Crystals of space group Cm, calculated effective electron mass, effective hole mass and minimum direct gap

Listed: effective electron mass, effective hole mass and minimum direct gap of 9 crystals of space group Cm. All values were calculated with r2SCAN in GPAW. Prior to these calculations, all structures had been relaxed with PBE.

| crystal | electron mass (mₑ) | hole mass (mₑ) | minimum direct gap (eV) |
|---|---|---|---|
| AlGa5As6 | 0.05 | 0.12 | 0.8 |
| GaInN2 | 0.08 | 0.22 | 0.7 |
| AlGaSbAs | 0.10 | 0.21 | 0.8 |
| Al2Ga2Sb3As | 0.10 | 0.13 | 0.6 |
| Al8Sb3As5 | 0.13 | 0.24 | 1.1 |
| Ga5InP6 | 0.17 | 0.27 | 1.5 |
| AlGaSbP | 0.19 | 0.73 | 0.9 |
| AlGa5N6 | 0.20 | 0.48 | 2.6 |
| Al7InAs3P5 | 0.35 | 0.33 | 2.0 |

The effective electron mass and the effective hole mass tend to increase together. An exception is Al7InAs3P5: its effective electron mass is larger than that of AlGaSbP (0.35 mₑ against 0.19 mₑ), yet its effective hole mass is smaller (0.33 mₑ against 0.73 mₑ). Mean effective electron mass: 0.24 mₑ for the 3 crystals that contain phosphorus, 0.11 mₑ for all others.